The formation energy, mean nearest-neighbour distance and band gap of 6 crystals of space group R-3c that contain sulfur were determined by r2SCAN calculations in VASP and are presented below.

```
crystal  formation energy (eV/atom)  mean nearest-neighbour distance (Å)  band gap (eV)
Fe2S3                         -0.37                                 2.24           0.00
LaCrS3                        -1.72                                 2.49           0.72
ZnCS3                         -0.08                                 1.87           0.77
CdCS3                         -0.09                                 1.90           0.92
LaAlS3                        -1.81                                 2.49           1.78
Lu2S3                         -2.32                                 2.65           2.87
```

The data indicate an inverse tendency: where the formation energy is higher, the mean nearest-neighbour distance is mostly smaller. Among the crystals considered, Lu2S3 has the largest mean nearest-neighbour distance (2.65 Å), while ZnCS3 has the smallest (1.87 Å).